# Data on elastic constant C33, Debye temperature and elastic constant C11 for crystals of space group R32

We report the calculated elastic constant C33, Debye temperature and elastic constant C11 of 12 crystals of space group R32. All values come from MACE-MPA-0 runs in MACE.

```
crystal    C33 (GPa)  elastic Debye temperature (K)  C11 (GPa)
Pd3Se2        113.81                          189.8         93
HfHgO3         69.74                          228.8        153
PtRh2         328.57                          320.9        409
AlInS3        133.89                          338.4        130
Sc2AlBiO6     165.00                          369.6        241
YGaO3         211.75                          470.4        258
LaSc2AlO6     177.29                          479.0        256
CrFeO3        202.74                          544.6        192
Ta2NbN3       770.35                          555.2        676
AlInO3        277.43                          579.1        332
VCrO3         282.93                          614.7        318
MgSiO3        425.96                          893.2        356
```

Among these crystals, the elastic constant C11 of Ta2NbN3 is highest, at 676 GPa. That of Pd3Se2 is lowest, at 93 GPa. In most cases, the elastic constant C11 is higher where the elastic constant C33 is higher. Compared with HfHgO3, Pd3Se2 has a higher elastic constant C33, 113.81 GPa against 69.74 GPa, and nevertheless a lower elastic constant C11, 93 GPa against 153 GPa.